## Calculated distance to the site's neighbours and change in volume per atom of point defects in crystals that contain ruthenium

For 6 point defects in crystals that contain ruthenium, the distance to the site's neighbours and change in volume per atom were calculated with rev-vdW-DF2, using CP2K, and are given below.

<table>
<tr><th>crystal</th><th>crystal structure</th><th>defect</th><th>mean distance to neighbours (Å)</th><th>change in volume (%)</th></tr>
<tr><td>RuO2</td><td>rutile</td><td>12.5% Bi</td><td>2.20</td><td>5.530</td></tr>
<tr><td>AlRu</td><td>CsCl type</td><td>12.5% Nb</td><td>2.65</td><td>2.332</td></tr>
<tr><td>Ru2BiAsO6</td><td>R3</td><td>Pb-doped, cell of 40 atoms</td><td>2.45</td><td>1.106</td></tr>
<tr><td>Al2PtRu</td><td>Heusler</td><td>25% Ga</td><td>2.63</td><td>1.005</td></tr>
<tr><td>PdPtRu2Si4</td><td>Pm</td><td>12.5% Zn</td><td>2.59</td><td>0.984</td></tr>
<tr><td>RuBr3</td><td>P6_3/mcm</td><td>Cl-doped, cell of 24 atoms</td><td>2.39</td><td>−0.712</td></tr>
</table>

In this set of crystals, the distance to the site's neighbours gave no clear indication of the change in volume per atom. The change in volume per atom ranged from −0.712 % for Cl-doped RuBr3 to 5.530 % for RuO2 with 12.5% Bi.